### Density and volume per atom of crystals that contain cobalt

The table below lists density and volume per atom for 15 crystals that contain cobalt. These are calculated values, obtained with PET-OMat-S using UPET 0.3.1. The mean atomic mass in the table is not a calculated result. It follows directly from the formula.

```
crystal	density (g/cm³)	mean atomic mass (u)	volume per atom (Å³)
CoNiGe2 (Pmn2_1)	8.115	65.72	13.449
MnFe2Co (R-3m)	8.916	56.39	10.502
Fe4Co3Pt (P4/mmm)	10.130	74.41	12.197
Al3CoNi2 (Cmmm)	5.981	42.88	11.905
Co2NiMo2 (I4/mmm)	9.564	73.69	12.795
CoNiSe2 (P-3m1)	7.620	68.89	15.012
FeCo3 (P4/mmm)	8.704	58.16	11.096
NdCoO3 (cubic perovskite)	7.666	50.23	10.882
Nb7Co6 (R-3m)	8.873	77.23	14.452
Ta4Co6CuRh (Cm)	13.057	103.65	13.182
Co4Ni2Rh (R3m)	9.470	65.15	11.424
ZrTiCo2Sb2 (P-4m2)	7.682	83.41	18.031
Co4AsC2Cl (P-6m2)	6.924	46.27	11.096
Co10NiPd (P3m1)	9.263	62.87	11.270
MnAl5Co2NiPt (Pm)	7.462	56.15	12.496
```

The mean atomic mass and the volume per atom broadly move together here. A higher mean atomic mass usually means a larger volume per atom, though not in every case. MnFe2Co goes against this. Its mean atomic mass is higher than that of Al3CoNi2 (56.39 u against 42.88 u), yet its volume per atom is smaller (10.502 Å³ against 11.905 Å³). Another exception shows up when Fe4Co3Pt is compared with CoNiGe2. The mean atomic mass of Fe4Co3Pt is higher, 74.41 u against 65.72 u, yet its volume per atom is smaller: 12.197 Å³ for Fe4Co3Pt and 13.449 Å³ for CoNiGe2. Averaged over the 3 entries that contain iron, the volume per atom is 11.265 Å³, compared with 12.999 Å³ for the remaining ones.